Computed density of states near the Fermi level and distance to the site's neighbours for a set of point defects in crystals that contain nickel

Values of density of states near the Fermi level and distance to the site's neighbours are given for 8 point defects in crystals that contain nickel. They were obtained from PBEsol calculations run in the unnamed code.

```
crystal     crystal structure                      defect  DOS within 0.4 eV of the Fermi level (states/eV per atom)  mean distance to neighbours (Å)
Sr2Ni2SiGe               Pmm2                    12.5% Fe                                                      0.802                            2.334
LaNi2P2                I4/mmm                     5.56% S                                                      0.521                            2.462
MnFeNi6                 Fm-3m  Co-doped, cell of 32 atoms                                                      0.877                            2.471
Ta2Ni                  I4/mcm                      25% Co                                                      0.901                            2.559
NiPdGe                 P4/nmm                    12.5% Fe                                                      0.375                            2.589
ZrNi3                P6_3/mmc                      25% Hf                                                      0.344                            2.637
SrNiCuAs2               I-4m2  Bi-doped, cell of 25 atoms                                                      0.424                            2.672
Al4Ni3                   C2/m                    16.7% Pd                                                      0.258                            2.689
```

The distance to the site's neighbours is largest for Al4Ni3 with 16.7% Pd and smallest for Sr2Ni2SiGe with 12.5% Fe, at 2.689 Å and 2.334 Å respectively. A higher density of states near the Fermi level mostly goes with a smaller distance to the site's neighbours in these crystals. An exception is Ta2Ni with 25% Co: its density of states near the Fermi level is higher than that of Sr2Ni2SiGe with 12.5% Fe (0.901 states/eV per atom against 0.802 states/eV per atom), yet its distance to the site's neighbours is larger (2.559 Å against 2.334 Å).